For 6 crystals of three elements, the band gaps were calculated with HSE06@PBE using GPAW, and the results are collected below. Each crystal structure had first been relaxed with PBE+D3(BJ), and these calculations build on that. Unlike the other columns, the mean atomic mass is not computed but simply read off from the formula.

```
crystal,structure,band gap (eV),mean atomic mass (u)
ZrHf3Se8,P2/m,0.921,104.87
Hf2Se3S,C2/m,1.144,104.33
W4Se5S3,Cm,1.241,102.20
MgGeO3,P4mm,3.070,28.99
HfBr2F2,Cmmm,3.951,75.26
LiH2N,P4_2/ncm,4.880,5.74
```

In general, where the band gap is larger, the mean atomic mass is lower, with some exceptions. HfBr2F2 and MgGeO3 go against this: HfBr2F2 has a band gap of 3.951 eV and MgGeO3 one of 3.070 eV, but the mean atomic mass is 75.26 u for HfBr2F2 and 28.99 u for MgGeO3, so that of HfBr2F2 is higher.

On average, the band gap comes to 1.102 eV for the 3 crystals that contain selenium and to 3.967 eV for the remaining ones. The band gap ranges from 0.921 eV for ZrHf3Se8 up to 4.880 eV for LiH2N.